Below are 11 crystals of four elements with their Poisson's ratio, density of states near the Fermi level and basal-plane product of resistivity and mean free path. All values were calculated in the unnamed plane-wave code at the r2SCAN level.

| crystal | structure | Poisson's ratio | DOS within 0.2 eV of the Fermi level (states/eV per atom) | basal-plane product of resistivity and mean free path (×10⁻¹⁶ Ω m²) |
|---|---|---|---|---|
| CuPtIrRu | P4mm | 0.28 | 0.7 | 6.9 |
| CuAgIrRu | P4mm | 0.29 | 0.6 | 8.3 |
| TiNb2CN2 | P-6m2 | 0.27 | 0.7 | 8.4 |
| Zr2HfCN2 | I4/mmm | 0.21 | 0.2 | 9.0 |
| AuPdSnSb | P3m1 | 0.37 | 0.4 | 10.7 |
| Hf2TaC2N | P-3m1 | 0.21 | 0.2 | 11.0 |
| Zr2Mo2CN | I-4m2 | 0.32 | 0.8 | 11.8 |
| TiNbMoC2 | R3m | 0.26 | 0.3 | 15.0 |
| HfVWC2 | R3m | 0.24 | 0.3 | 15.8 |
| HfNiRuSi2 | I-4m2 | 0.29 | 0.4 | 16.2 |
| ZrNbMoC2 | R3m | 0.26 | 0.3 | 17.4 |

Averaged over the 4 crystals that contain hafnium, the Poisson's ratio is 0.24. The remaining crystals average 0.29. The Poisson's ratio broadly follows the density of states near the Fermi level: a higher density of states near the Fermi level usually comes with a higher Poisson's ratio. CuPtIrRu goes against this: its density of states near the Fermi level is higher than that of AuPdSnSb (0.7 states/eV per atom against 0.4 states/eV per atom), yet its Poisson's ratio of 0.28 is lower than the 0.37 of AuPdSnSb.